Calculated volume per atom, band gap and density of crystals of space group I-4m2

Listed are 9 crystals of space group I-4m2 with their volume per atom, band gap and density, as calculated with LAK in VASP. The mean atomic mass follows directly from the composition and is not a result of the calculations.

| crystal | volume per atom (Å³) | band gap (eV) | density (g/cm³) | mean atomic mass (u) |
|---|---|---|---|---|
| Al3As2P | 22.57 | 2.2 | 3.2 | 43.63 |
| Ga3As2P | 22.90 | 1.5 | 4.7 | 65.00 |
| MnAuSb | 23.17 | 0.0 | 8.9 | 124.56 |
| Zr2Ge2SnC | 24.79 | 0.0 | 5.1 | 76.40 |
| Hf2WSiO8 | 11.91 | 0.0 | 8.1 | 58.07 |
| Y2AsPS8 | 24.77 | 1.0 | 3.0 | 45.02 |
| Si5Sn | 22.77 | 0.8 | 3.2 | 43.19 |
| CdHg4Te5 | 37.92 | 0.0 | 6.8 | 155.28 |
| In3As2P | 28.85 | 0.6 | 5.0 | 87.55 |

Crystals with a larger volume per atom generally have a higher mean atomic mass. Zr2Ge2SnC departs from this: its volume per atom is larger than that of MnAuSb (24.79 Å³ against 23.17 Å³), yet its mean atomic mass is lower (76.40 u against 124.56 u). The volume per atom of Ga3As2P (22.90 Å³) is close to that of MnAuSb (23.17 Å³), while the mean atomic mass is 65.00 u and 124.56 u respectively. The largest volume per atom, 37.92 Å³, belongs to CdHg4Te5, the smallest, 11.91 Å³, to Hf2WSiO8. Along Al3As2P 22.57 Å³, Ga3As2P 22.90 Å³, In3As2P 28.85 Å³, with one element descending its group, the volume per atom grows at every step.